Using GPAW with r2SCAN, I obtained density and mean nearest-neighbour distance for 8 crystals of two elements. These are listed in the table. Unlike the other values, the mean atomic mass follows from the formula alone.

```
crystal   structure  mean atomic mass (u)  density (g/cm³)  mean nearest-neighbour distance (Å)
Os2Ge3        P-4c2                   120            12.88                                 2.42
VNi2           Immm                    56             8.33                                 2.50
Cu3Pt    Cu3Au type                    96            12.68                                 2.61
TaW            Ama2                   182            17.53                                 2.65
CdCu      CsCl type                    88             9.33                                 2.73
AgSe3         Im-3m                    86             6.76                                 2.77
SrAl4        I4/mmm                    39             2.92                                 2.80
Mg3In      P6_3/mmc                    47             3.53                                 3.13
```

Sorting by density shows a tendency: the crystals with a higher density mostly have a smaller mean nearest-neighbour distance. An exception is TaW: its density (17.53 g/cm³) is higher than that of VNi2 (8.33 g/cm³), yet its mean nearest-neighbour distance (2.65 Å) is larger than that of VNi2 (2.50 Å). The largest mean nearest-neighbour distance in the table belongs to Mg3In (3.13 Å), the smallest to Os2Ge3 (2.42 Å).